The table below lists the change in volume per atom and distance to the site's neighbours of 6 point defects in crystals that contain sulfur, all calculated with PBEsol+D3 in SIESTA 5.4.2.

| crystal | crystal structure | defect | change in volume (%) | mean distance to neighbours (Å) |
|---|---|---|---|---|
| MgCdSeS | R3m | 14.3% Br | 2.297 | 2.78 |
| SnSeS | P6_3mc | 12.5% Sb, +1.6% biaxial strain in the (0001) plane | −0.894 | 2.77 |
| Zn2Hg2SeS3 | P3m1 | Sb-doped, cell of 32 atoms | −0.002 | 2.56 |
| Hg8Se3S5 | P3m1 | 20% As | 0.770 | 2.55 |
| ZnS | R3m | Sb-doped, cell of 24 atoms | 2.771 | 2.52 |
| Zn3Cd5Se4S4 | Cm | 10% Ga | 0.034 | 2.40 |

No crystal in the table has a change in volume per atom above that of Sb-doped ZnS, which comes to 2.771 %, and none falls below that of SnSeS with 12.5% Sb, at −0.894 %. As far as this table goes, the distance to the site's neighbours and the change in volume per atom seem to be unrelated. MgCdSeS with 14.3% Br and SnSeS with 12.5% Sb have almost the same distance to the site's neighbours, 2.78 Å and 2.77 Å, yet their change in volume per atom differs clearly: 2.297 % against −0.894 %.